**Point defects in crystals that contain boron: defect formation energy, maximum shift of a host atom and maximum atomic spin moment**

The table below lists the defect formation energy, maximum shift of a host atom and maximum atomic spin moment of 9 point defects in crystals that contain boron. All values were calculated with r2SCAN in VASP.

| crystal | crystal structure | defect | defect formation energy (eV) | max. shift of a host atom (Å) | max. spin moment of an atom (μB) |
|---|---|---|---|---|---|
| InBF4 | Pnma | F vacancy (site 2 of 3), cell of 23 atoms | 6.064 | 0.8 | 0.21 |
| Al2GaBAs4 | Pm | As vacancy (site 4 of 4), cell of 31 atoms | 3.462 | 0.6 | 0.18 |
| RbMgBO3 | P6_3/mmc | Mg vacancy, cell of 35 atoms | 5.766 | 0.6 | 0.13 |
| AlBAs2 | I2_12_12_1 | As vacancy (site 3 of 3), cell of 31 atoms | 3.098 | 0.5 | 0.19 |
| B2AsP | P-4m2 | H interstitial, cell of 33 atoms | 2.358 | 0.5 | 0.26 |
| B12AsP | R3m | B vacancy (site 3 of 4), cell of 55 atoms | 5.116 | 0.3 | 0.16 |
| AlGaB4N6 | Pm | N vacancy (site 3 of 6), cell of 23 atoms | 2.767 | 0.2 | 0.31 |
| Fe2B | I4/mcm | Fe vacancy, cell of 23 atoms | 1.817 | 0.1 | 2.65 |
| MnB2 | P6/mmm | B vacancy, cell of 23 atoms | 0.892 | 0.0 | 2.97 |

The highest defect formation energy in the table was found for the F vacancy in InBF4, at 6.064 eV, while the lowest defect formation energy was that of the B vacancy in MnB2, at 0.892 eV. Crystals with a larger maximum shift of a host atom tended to have a higher defect formation energy as well. The trend was broken by the As vacancy in AlBAs2 and the B vacancy in B12AsP: although the maximum shift of a host atom of the As vacancy in AlBAs2 (0.5 Å) was larger than that of the B vacancy in B12AsP (0.3 Å), its defect formation energy (3.098 eV) was lower than that of the B vacancy in B12AsP (5.116 eV). Only neutral defects were considered, with energies given relative to exchanging atoms with the pure elements.